PBE calculations in VASP 6.6.1 give the band gap, density of states near the Fermi level, mean nearest-neighbour distance and surface energy shown below for 18 films with (11-20) faces.

\begin{tabular}{lrrrrrr}
\hline
crystal & crystal structure & film & band gap (eV) & DOS within 0.2 eV of the Fermi level (states/eV per atom) & mean nearest-neighbour distance (Å) & surface energy (J/m²) \\
\hline
Ti(11-20) & hcp & 4.4 Å & 0.000 & 1.876 & 2.7247 & 1.875 \\
AlCuAg(11-20) & R3m & 7.2 Å & 0.000 & 0.390 & 2.5527 & 0.921 \\
PdRuSi4(11-20) & R-3m & 6.1 Å & 0.000 & 0.450 & 2.4208 & 1.145 \\
MoSiC2(11-20) & R3m & 4.7 Å & 0.000 & 0.394 & 1.8811 & 1.799 \\
MgB2(11-20) & P6/mmm & 6.2 Å & 0.000 & 0.315 & 1.8977 & 2.337 \\
Ti2C(11-20) & R-3m & 7.7 Å & 0.000 & 1.053 & 2.0634 & 2.886 \\
TaN(11-20) & WC type & 5.9 Å & 0.000 & 0.576 & 2.1190 & 3.003 \\
Sr2Ag2PbAs(11-20) & P-6m2 & 4.7 Å & 0.000 & 1.000 & 2.8870 & 0.593 \\
Mg(11-20) & R-3m & 9.6 Å & 0.000 & 0.516 & 3.1396 & 0.736 \\
NbN(11-20) & WC type & 11.8 Å & 0.000 & 0.426 & 2.1772 & 2.851 \\
GeSn(11-20) & NiAs type & 6.2 Å & 0.000 & 0.643 & 2.8241 & 0.472 \\
CoNiPd(11-20) & P3m1 & 6.6 Å & 0.000 & 1.202 & 2.4287 & 1.744 \\
NiAuSn2(11-20) & P-3m1 & 10.4 Å & 0.000 & 0.606 & 2.6238 & 0.822 \\
NiPt(11-20) & R-3m & 8.1 Å & 0.000 & 1.651 & 2.5533 & 2.014 \\
VWCN(11-20) & R3m & 4.6 Å & 0.000 & 0.574 & 1.9981 & 2.351 \\
TaMoN2(11-20) & P6\_3/mmc & 7.3 Å & 0.000 & 0.639 & 2.1060 & 2.639 \\
NiPd(11-20) & R-3m & 5.4 Å & 0.000 & 1.760 & 2.4944 & 1.695 \\
Ti2SnC(11-20) & P6\_3/mmc & 7.9 Å & 0.000 & 0.584 & 2.2710 & 1.943 \\
\hline
\end{tabular}

Crystals whose mean nearest-neighbour distance is larger tend to have a lower surface energy. Compared with MoSiC2(11-20), NbN(11-20) has a larger mean nearest-neighbour distance (2.1772 Å, 1.8811 Å) and still a higher surface energy (2.851 J/m², 1.799 J/m²). In a further exception, the mean nearest-neighbour distance of Ti(11-20) is larger than that of PdRuSi4(11-20), 2.7247 Å against 2.4208 Å, while its surface energy is higher, 1.875 J/m² against 1.145 J/m². Similar mean nearest-neighbour distance, different surface energy: AlCuAg(11-20) has 2.5527 Å and 0.921 J/m², NiPt(11-20) has 2.5533 Å and 2.014 J/m². The highest surface energy belongs to TaN(11-20) (3.003 J/m²), the lowest to GeSn(11-20) (0.472 J/m²).